**Computed values for crystals that contain antimony: Fermi velocity, density of states near the Fermi level and volume per atom**

Calculations with rSCAN in VASP give the Fermi velocity, density of states near the Fermi level and volume per atom for each of the 10 crystals that contain antimony in the table.

```
crystal             mean Fermi velocity (×10⁵ m/s)  DOS within 0.2 eV of the Fermi level (states/eV per atom)  volume per atom (Å³)
Ag3Sb (Cu3Au type)                            11.1                                                      0.276                  19.2
NiSb (rock salt)                               9.2                                                      0.616                  17.7
NiSb (NiAs type)                               6.7                                                      0.448                  17.1
MnPd2Sb (Heusler)                              6.7                                                      0.339                  16.7
WMoSb2 (P-6m2)                                 5.7                                                      0.425                  19.7
AlBSbAs (P3m1)                                 4.6                                                      0.181                  21.0
AlInSbN (R3m)                                  4.4                                                      0.201                  21.6
VWSb2 (P-6m2)                                  3.8                                                      0.392                  19.4
TaWSb2 (P-6m2)                                 3.7                                                      0.652                  20.3
NbWSb2 (P-6m2)                                 3.5                                                      0.689                  20.4
```

With 11.1 ×10⁵ m/s, the Fermi velocity of Ag3Sb is the highest in the table. The Fermi velocity of NbWSb2, 3.5 ×10⁵ m/s, is the lowest. The volume per atom mostly runs against the Fermi velocity: crystals with a higher Fermi velocity generally show a smaller volume per atom. Compare Ag3Sb with MnPd2Sb: the Fermi velocity is higher for Ag3Sb (11.1 ×10⁵ m/s) than for MnPd2Sb (6.7 ×10⁵ m/s), while the volume per atom of Ag3Sb (19.2 Å³) is larger than that of MnPd2Sb (16.7 Å³). This is an exception to the tendency.